For 9 films that contain nitrogen, we calculated the mean nearest-neighbour distance, work function, surface energy and density of states near the Fermi level with PBEsol in the unnamed code, and the results are gathered in the table below.

| crystal | crystal structure | film | mean nearest-neighbour distance (Å) | work function (eV) | surface energy (J/m²) | DOS within 0.2 eV of the Fermi level (states/eV per atom) |
|---|---|---|---|---|---|---|
| NbWCN(11-20) | P3m1 | 5.8 Å | 2.077 | 4.4 | 3.525 | 0.6 |
| ZrN(001) | rock salt | 13.7 Å | 2.223 | 2.4 | 1.591 | 0.3 |
| Zr4CN3(010) | C2/m | 4.8 Å | 2.114 | 3.5 | 2.911 | 0.7 |
| HfTiN(100) | Cmmm | 6.9 Å | 2.097 | 3.7 | 2.292 | 0.7 |
| ZrHfNbN3(11-20) | P3m1 | 6.3 Å | 2.117 | 3.2 | 2.790 | 0.5 |
| Nb4CN2(100) | I-4m2 | 8.8 Å | 2.113 | 3.4 | 1.890 | 0.5 |
| VWN2(100) | Imm2 | 5.6 Å | 2.009 | 4.5 | 2.994 | 0.7 |
| Y4TaN5(110) | I4 | 10.5 Å | 2.205 | 2.1 | 1.892 | 0.4 |
| Ta2N(10-10) | P-31m | 4.6 Å | 2.036 | 3.8 | 3.017 | 0.7 |

Crystals with a larger work function mostly have a higher surface energy as well, although this is a tendency rather than a strict rule. An exception appears with ZrN(001) and Y4TaN5(110). The surface energy of ZrN(001) is lower (1.591 J/m², against 1.892 J/m² for Y4TaN5(110)), even though ZrN(001) has the larger work function (2.4 eV, against 2.1 eV). NbWCN(11-20) has the highest surface energy of the table, 3.525 J/m². At the other end is ZrN(001), with 1.591 J/m².